Here we summarize r2SCAN calculations in the unnamed code of the maximum gap near the Fermi level and outward shift of the neighbours for 10 point defects in crystals that contain indium.

| crystal | crystal structure | defect | max. gap near the Fermi level (eV) | mean outward shift of neighbours (Å) |
|---|---|---|---|---|
| InCuO2 | P6_3/mmc | Cu-on-In antisite, cell of 32 atoms | 0.22 | -0.07 |
| In6As5P | Cm | P-on-As antisite (site 4 of 5), cell of 36 atoms | 0.24 | -0.06 |
| InBi2SbTe4S2 | – | Bi-on-Te antisite (site 4 of 4), sheet, cell of 20 atoms | 0.53 | -0.04 |
| Sc3Al2InN6 | P4mm | Al-on-In antisite, cell of 48 atoms | 0.66 | -0.11 |
| Y3Al2GaIn2N8 | Cm | N vacancy (next to 2 Al, 1 Ga and 3 Y), cell of 31 atoms | 0.80 | 0.05 |
| AlGa4In3P8 | Pm | In vacancy (site 1 of 3), cell of 31 atoms | 1.27 | -0.09 |
| YSc4InN6 | C2 | In-on-Sc antisite (site 1 of 4), cell of 36 atoms | 1.35 | 0.05 |
| Ga2InP3 | I-4m2 | Ga vacancy, cell of 29 atoms | 1.54 | -0.12 |
| AlGa2InO6 | Cm | O vacancy (next to 2 Ga and 1 In), cell of 29 atoms | 2.37 | -0.10 |
| ScAl2InO6 | R3 | In vacancy, cell of 39 atoms | 3.40 | 0.12 |

The outward shift of the neighbours and the maximum gap near the Fermi level do not show any clear connection across these crystals. Crystals that contain scandium, 3 in this table, average 0.02 Å in outward shift of the neighbours, while the others average -0.06 Å.